The table holds calculated volumes per atom. It covers 11 crystals that contain silicon. The method is PBE, and the program is Quantum ESPRESSO. The mean atomic mass follows directly from the formula of each crystal.

| crystal | structure | mean atomic mass (u) | volume per atom (Å³) |
|---|---|---|---|
| Pt2SiGe | P2_1/m | 123 | 16.11 |
| NiPt2IrSi4 | Pm | 94 | 14.38 |
| TaSi2Ge3 | P3m1 | 76 | 22.93 |
| Zr2Si3Sb | C2/m | 65 | 18.61 |
| NiRuSi2 | P4/mmm | 54 | 12.03 |
| Si3Sn | Cmcm | 51 | 23.81 |
| CoRuSi4 | P4/mmm | 45 | 13.90 |
| Si3SnC4 | P3m1 | 31 | 11.92 |
| NbSi4C5 | I-4m2 | 27 | 11.27 |
| Ca2TiSiO6 | P4/mmm | 25 | 10.53 |
| Na2MgSiO4 | Pc | 20 | 13.11 |

Crystals with a higher mean atomic mass mostly have a larger volume per atom as well. NiPt2IrSi4 and Si3Sn run against this tendency. The mean atomic mass of NiPt2IrSi4 is higher, at 94 u against 51 u. Yet its volume per atom is smaller, at 14.38 Å³ against 23.81 Å³. The volume per atom ranges from 10.53 Å³ for Ca2TiSiO6 to 23.81 Å³ for Si3Sn.